The following 8 crystals of space group P4/mmm were calculated with LDA in SIESTA 5.4.2. The table gives their c-axis product of resistivity and mean free path, lattice parameter a and basal-plane Drude plasma energy.

| crystal | c-axis product of resistivity and mean free path (×10⁻¹⁶ Ω m²) | a (Å) | basal-plane Drude plasma energy (eV) |
|---|---|---|---|
| AuPd | 11.60 | 2.827 | 6.79 |
| AgPb | 10.22 | 3.469 | 7.84 |
| AgAu | 9.58 | 2.835 | 8.79 |
| IrW | 9.38 | 2.736 | 7.80 |
| RhW | 8.26 | 2.713 | 7.61 |
| ZnPd | 7.07 | 2.836 | 6.49 |
| AuRh | 5.16 | 2.768 | 6.93 |
| PdPt | 4.26 | 2.739 | 8.02 |

No consistent trend links the basal-plane Drude plasma energy to the lattice parameter a across these crystals. The basal-plane Drude plasma energy ranges from 6.49 eV for ZnPd to 8.79 eV for AgAu.